**Calculated net spin moments per atom of crystals of space group C2/c**

The table below lists the net spin moments per atom of 8 crystals of space group C2/c, calculated with r2SCAN in VASP. Prior to these calculations, all structures had been relaxed using PBE+U. The column for mean atomic mass requires no calculation of the kind described above. It is determined by the formula.

| crystal | net moment per atom (μB) | mean atomic mass (u) |
|---|---|---|
| CoIr2O6 | 0.333 | 59.9 |
| TlFeF4 | 0.000 | 56.0 |
| Ni2AgF7 | 0.248 | 35.8 |
| BaAlCoF7 | 0.300 | 35.6 |
| CrCu3F7 | 0.000 | 34.1 |
| Mg2Nb2VO8 | 0.000 | 31.8 |
| KCo3F7 | 0.818 | 31.7 |
| NaCr2F7 | 0.000 | 26.0 |

For Mg2Nb2VO8 and KCo3F7 the mean atomic mass is 31.8 u and 31.7 u, nearly equal, whereas the net spin moment per atom is clearly different, 0.000 μB and 0.818 μB. No clear relation between the mean atomic mass and the net spin moment per atom is apparent in this table. The 3 crystals that contain cobalt have a mean net spin moment per atom of 0.484 μB, the remaining ones a mean of 0.050 μB.